### Lattice parameter a and Fermi velocity of crystals of space group Fm-3m that contain molybdenum

For 7 crystals of space group Fm-3m that contain molybdenum, we calculated the lattice parameter a and Fermi velocity with PBEsol in CP2K, and the results are gathered in the table below. We should keep in mind that the mean atomic mass comes from the formula alone, not from the calculations.

```
crystal  a (Å)  mean Fermi velocity (×10⁵ m/s)  mean atomic mass (u)
TaMo3    6.344                           6.994                117.20
VMo3     6.192                           6.449                 84.70
Mo3Si    6.162                           4.919                 78.98
V3Mo     6.002                           4.281                 62.19
TiMo3    6.264                           5.830                 83.93
W3Mo     6.300                           5.686                161.87
NbMo3    6.349                           6.952                 95.19
```

There is a general tendency for the lattice parameter a to be larger in crystals whose Fermi velocity is higher. Compare VMo3 with W3Mo. Although the Fermi velocity of VMo3 (6.449 ×10⁵ m/s) is higher than that of W3Mo (5.686 ×10⁵ m/s), the lattice parameter a of VMo3 (6.192 Å) is smaller than that of W3Mo (6.300 Å). The series VMo3 6.192 Å, NbMo3 6.349 Å, TaMo3 6.344 Å changes only one element, taken from successive rows of one group. The lattice parameter a goes up at some steps and down at others. NbMo3 has the largest lattice parameter a of the table, 6.349 Å. At the other end is V3Mo, with 6.002 Å.